## Density and mean nearest-neighbour distance of crystals of three elements: calculated values

We calculated the density and mean nearest-neighbour distance of 11 crystals of three elements with LDA, using VASP, and collected the results in the table below. Values of the mean atomic mass were taken from the formula of each crystal rather than from the calculations.

| crystal | structure | mean atomic mass (u) | density (g/cm³) | mean nearest-neighbour distance (Å) |
|---|---|---|---|---|
| NiAu2Sn | F-43m | 143 | 14.7 | 2.7566 |
| In2BiSb | P4mm | 140 | 8.4 | 3.0184 |
| AuPdSn4 | P4/mmm | 130 | 9.4 | 2.7952 |
| ZnHg3S4 | P-43m | 99 | 7.1 | 2.3916 |
| Fe3Ni3Au2 | P2/m | 92 | 12.6 | 2.5345 |
| Mo6SiGe | F4_132 | 85 | 9.8 | 2.5034 |
| Y3AlN | Pm-3m | 62 | 5.0 | 2.5374 |
| Al4Sb3N | Amm2 | 61 | 4.5 | 2.2688 |
| NaMgAs | P4/nmm | 41 | 3.1 | 2.7361 |
| TiVSi4 | F222 | 35 | 4.5 | 2.4716 |
| Sc4GaN5 | R-3m | 32 | 5.0 | 2.1873 |

The data showed a general tendency for the mean atomic mass to be higher where the mean nearest-neighbour distance was larger. The tendency did not hold for NaMgAs compared with ZnHg3S4: with a larger mean nearest-neighbour distance (2.7361 Å against 2.3916 Å), NaMgAs had a lower mean atomic mass, 41 u against 99 u. Among these crystals, the mean nearest-neighbour distance was largest for In2BiSb, with 3.0184 Å, and smallest for Sc4GaN5, with 2.1873 Å.

LDA usually gives volumes slightly smaller than measured, and therefore densities slightly too high.